Crystals of space group Fm-3m that contain palladium: mean nearest-neighbour distance, band gap and density

For 9 crystals of space group Fm-3m that contain palladium, the mean nearest-neighbour distance, band gap and density were calculated with r2SCAN in GPAW 26.7.0 and are given in the table. The formula alone determines the mean atomic mass given in the table.

```
crystal,mean atomic mass (u),mean nearest-neighbour distance (Å),band gap (eV),density (g/cm³)
Pd3Sn,109.49,2.7596,0.0,11.24
LiPd7,93.99,2.7500,0.0,10.61
Cs2PdI6,125.96,3.0242,0.2,4.91
Cs2PdBr6,94.63,2.7922,0.9,4.53
Cs2PdF6,54.03,2.2104,2.8,4.42
Rb2PdBr6,84.09,2.7641,0.7,4.37
Rb2PdF6,43.48,2.1712,2.8,4.15
Cs2PdCl6,64.99,2.6305,1.6,3.56
Rb2PdCl6,54.45,2.5969,1.4,3.32
```

The tendency is clear but not strict: a higher mean atomic mass usually means a smaller band gap. The tendency fails for Cs2PdI6 and LiPd7. Although Cs2PdI6 has the higher mean atomic mass (125.96 u against 93.99 u), its band gap is larger (0.2 eV against 0.0 eV).